Films that contain indium: electron affinity and band gap

The table below lists the electron affinity and band gap of 10 films that contain indium, all calculated with r2SCAN in VASP.

| crystal | crystal structure | film | electron affinity (eV) | band gap (eV) |
|---|---|---|---|---|
| TaInO4(001) | P2/c | 7.8 Å | 3.7 | 3.172 |
| GaIn3Sb2As2(010) | Cm | 4.4 Å | 3.7 | 1.520 |
| YSc2InN4(100) | I4/mmm | 11.6 Å | 2.5 | 1.351 |
| InSb(110) | zinc blende | 9.3 Å | 3.8 | 0.987 |
| In5P3N2(11-20) | R3m | 7.8 Å | 4.5 | 0.886 |
| In3As2P(100) | Imm2 | 6.4 Å | 4.4 | 0.796 |
| Ga2InAsP2(010) | Cm | 6.0 Å | 4.7 | 0.750 |
| Al2In3As5(11-20) | R3m | 6.3 Å | 4.6 | 0.741 |
| Ga2In2SbAs3(010) | Cm | 6.3 Å | 4.6 | 0.497 |
| AlIn2Sb3(100) | I-4m2 | 6.8 Å | 4.5 | 0.335 |

Now compare band gap with electron affinity. On the whole, the crystals with a larger band gap are the ones whose electron affinity is smaller. Compare Ga2InAsP2(010) and AlIn2Sb3(100). Ga2InAsP2(010) has the larger band gap, 0.750 eV against 0.335 eV. But its electron affinity, 4.7 eV, is larger than the 4.5 eV of AlIn2Sb3(100). If we pick out the 3 crystals that contain phosphorus, their mean electron affinity is 4.5 eV, compared with 3.9 eV for the remaining ones. Reading down the electron affinity column, Ga2InAsP2(010) has the largest value at 4.7 eV, and YSc2InN4(100) has the smallest at 2.5 eV.